**Band gaps of crystals of space group Imm2 that contain germanium**

We calculated the band gaps of 6 crystals of space group Imm2 that contain germanium with LDA in FLEUR. The table gives the values. Before these calculations, the structures were relaxed with PBEsol. Unlike the other columns, the mean atomic mass did not come from the calculations. It followed directly from the formula.

| crystal | mean atomic mass (u) | band gap (eV) |
|---|---|---|
| SiGe2SnO8 | 35.0 | 1.71 |
| Si5Ge | 35.5 | 0.46 |
| Ca6SiGeO2 | 37.3 | 0.00 |
| Co5NiSi3Ge3 | 54.6 | 0.00 |
| Si2Ge3Sn | 65.5 | 0.19 |
| NiIr5Si3Ge3 | 110.2 | 0.00 |

Across the table, the band gap was generally smaller for crystals whose mean atomic mass was higher. Against this tendency, Si2Ge3Sn had a higher mean atomic mass than Ca6SiGeO2 (65.5 u against 37.3 u) but a band gap that was larger (0.19 eV against 0.00 eV). SiGe2SnO8 and Si5Ge had nearly the same mean atomic mass (35.0 u and 35.5 u) but a clearly different band gap: 1.71 eV against 0.46 eV. We expected the LDA band gaps to fall short of measured values, as they usually do.